Table of work function and surface energy for films that contain lutetium

For 7 films that contain lutetium, the table gives the work function and surface energy as calculated with LDA in VASP 6.6.1.

| crystal | crystal structure | film | work function (eV) | surface energy (J/m²) |
|---|---|---|---|---|
| LuNi2B2C(100) | I4/mmm | 3.4 Å | 4.8 | 2.61 |
| LuAuGe(11-20) | P6_3mc | 8.7 Å | 4.3 | 1.61 |
| LuPtBi(110) | half-Heusler | 4.6 Å | 3.9 | 1.23 |
| LuCoTeSe(11-20) | P3m1 | 7.5 Å | 4.2 | 1.05 |
| LuMg3(111) | Cu3Au type | 10.4 Å | 3.7 | 0.95 |
| LuIn3(111) | Cu3Au type | 10.3 Å | 4.3 | 0.90 |
| LaLuN2(110) | P4/mmm | 7.5 Å | 2.9 | 0.72 |

At the top of the range for surface energy stands LuNi2B2C(100) with 2.61 J/m². At the bottom stands LaLuN2(110) with 0.72 J/m². The table shows a tendency for surface energy and work function to rise together. The tendency does not hold for LuPtBi(110) and LuIn3(111). With 1.23 J/m² against 0.90 J/m², LuPtBi(110) has the higher surface energy, yet its work function (3.9 eV) is smaller than that of LuIn3(111) (4.3 eV).